Using FLEUR at the revPBE level, I obtained the densities of states near the Fermi level of 9 crystals that contain silicon, as listed below. Before these calculations, I relaxed the crystal structures with PBE. Unlike the other columns, the mean atomic mass comes from the formula and not from any calculation.

```
crystal	structure	DOS within 0.2 eV of the Fermi level (states/eV per atom)	mean atomic mass (u)
ZrTi3Si4	Pmm2	0.478	43.40
V6SiAs	Pm-3	1.047	51.08
PdSi	P2_13	0.318	67.25
SrSi2	I4_1/amd	0.294	47.93
HfSi	Cmmm	0.467	103.29
VCo2Si6	P-3m1	0.383	37.48
CaSi	Cmcm	0.443	34.08
TiSi2	Cmcm	0.269	34.68
CaSi	zinc blende	3.337	34.08
```

Among these crystals, the density of states near the Fermi level of CaSi (zinc blende) is highest, at 3.337 states/eV per atom, while that of TiSi2 is lowest, at 0.269 states/eV per atom. Knowing the density of states near the Fermi level of a crystal in this table tells me little about its mean atomic mass.